Results for crystals of space group P2/m: mean nearest-neighbour distance, bulk modulus and density

This entry records the mean nearest-neighbour distance, bulk modulus and density of 13 crystals of space group P2/m. The values came from PET-OMAD-S calculations run in UPET.

```
crystal     mean nearest-neighbour distance (Å)  bulk modulus (GPa)  density (g/cm³)
GePb3                                     2.962               37.89           10.317
SnPbPCl                                   2.867               45.99            6.240
Li2ScTaTe4                                2.831               43.95            6.727
Ag3AuSn4                                  2.800               70.40            9.186
TaW3                                      2.748              264.06           18.875
Li2ScTaSe4                                2.638               55.48            6.182
Mg2ZnGe3S6                                2.604               76.45            4.040
In4Cu3Au                                  2.592               80.42            9.121
Li2ScTaS4                                 2.514               66.28            4.691
YSc2AlN4                                  2.207              191.83            4.782
Zr2TiN3                                   2.192              245.25            6.840
TaNbN2                                    2.155              305.25           11.937
Sc2AlGaN4                                 2.124              224.99            5.033
```

In most cases, a crystal with a higher bulk modulus showed a smaller mean nearest-neighbour distance. One case ran the other way: TaW3, with the higher bulk modulus (264.06 GPa against 66.28 GPa for Li2ScTaS4), had a mean nearest-neighbour distance of 2.748 Å, larger than the 2.514 Å of Li2ScTaS4. TaNbN2 came out with the highest bulk modulus (305.25 GPa), while GePb3 had the lowest bulk modulus (37.89 GPa). The mean bulk modulus was 241.83 GPa among the 4 crystals that contain nitrogen and 82.32 GPa among the rest. The bulk modulus decreased steadily down the group: Li2ScTaS4 66.28 GPa, Li2ScTaSe4 55.48 GPa, Li2ScTaTe4 43.95 GPa.